The following table holds results for 9 point defects in crystals that contain titanium, namely their defect formation energy and density of states near the Fermi level. These were computed with PBE in CP2K.

| crystal | crystal structure | defect | defect formation energy (eV) | DOS within 0.4 eV of the Fermi level (states/eV per atom) |
|---|---|---|---|---|
| TiTaNbC3 | P3m1 | N interstitial, cell of 25 atoms | 3.7 | 0.306 |
| TiSi | Pnma | Si vacancy, cell of 31 atoms | 2.8 | 0.573 |
| ZrTi5N6 | C2/m | N vacancy (next to 6 Ti), cell of 23 atoms | 2.6 | 0.426 |
| TiNb2Al9 | C2/m | Nb vacancy, cell of 35 atoms | 2.5 | 0.304 |
| TiSi2 | Fddd | Ti vacancy, cell of 35 atoms | 2.2 | 0.424 |
| Ti2SiGe | Pmmm | Ti vacancy (site 2 of 2), −1.2% biaxial strain in the (100) plane, cell of 31 atoms | 1.8 | 0.686 |
| Zr2HfTiSi8 | Cm | Si vacancy (site 2 of 6), cell of 23 atoms | 1.2 | 0.294 |
| HfTi3CN3 | P4/mmm | C vacancy, cell of 31 atoms | 1.0 | 0.415 |
| Ti4H5 | P-42m | H vacancy (site 1 of 3), cell of 35 atoms | 0.9 | 0.574 |

Of the crystals in the table, the Ti vacancy in Ti2SiGe has the highest density of states near the Fermi level, at 0.686 states/eV per atom, and the Si vacancy in Zr2HfTiSi8 has the lowest, at 0.294 states/eV per atom. For these crystals, the density of states near the Fermi level does not follow the defect formation energy in any clear way.

All defects considered here are neutral. Their energies refer to atoms exchanged with the pure elements.